For 7 crystals of space group P-3m1, the table lists effective electron mass and band gap. These are calculated values, obtained with LDA (VWN) in FLEUR MaX-R8.1. I should mention that the crystal structures were relaxed beforehand with PBEsol, not with the method used here.

| crystal | electron mass (mₑ) | band gap (eV) |
|---|---|---|
| CaMg2Sb2 | 0.3 | 0.694 |
| MgCd2F6 | 0.4 | 3.162 |
| BaMg2Sb2 | 0.3 | 0.828 |
| Mg3SO2 | 0.3 | 0.373 |
| Mg2HgO3 | 0.2 | 0.757 |
| In2AuCl3 | 0.3 | 0.936 |
| MgAl2C2 | 0.4 | 1.714 |

The band gap is largest for MgCd2F6, at 3.162 eV, and smallest for Mg3SO2, at 0.373 eV. Broadly, the larger the band gap, the larger the effective electron mass, though the rule is not strict. Mg2HgO3 goes against this: its band gap is larger than that of Mg3SO2 (0.757 eV against 0.373 eV), yet its effective electron mass is smaller (0.2 mₑ against 0.3 mₑ).